# Calculated mean nearest-neighbour distance and Poisson's ratio of crystals that contain phosphorus

We calculate the mean nearest-neighbour distance and Poisson's ratio of 7 crystals that contain phosphorus with GFN1-xTB, using tblite 0.8.0, and collect the results in the table below.

| crystal | structure | mean nearest-neighbour distance (Å) | Poisson's ratio |
|---|---|---|---|
| AlInP2 | P3m1 | 2.44 | 0.315 |
| B4AsP3 | Amm2 | 1.99 | 0.173 |
| In3As2P | Cmc2_1 | 2.60 | 0.368 |
| AlIn2P3 | I-4m2 | 2.49 | 0.325 |
| InP | wurtzite | 2.59 | 0.332 |
| Al2AsP | R-3m | 2.55 | 0.312 |
| Al2AsP | P4/mmm | 2.55 | 0.307 |

Among the crystals, In3As2P reaches the largest mean nearest-neighbour distance with 2.60 Å, while B4AsP3 shows the smallest mean nearest-neighbour distance with 1.99 Å. Sorting by mean nearest-neighbour distance, we find that the Poisson's ratio mostly rises along with it. Al2AsP (P4/mmm) departs from this tendency. Its mean nearest-neighbour distance is larger than that of AlInP2 (2.55 Å against 2.44 Å), but its Poisson's ratio is lower (0.307 against 0.315).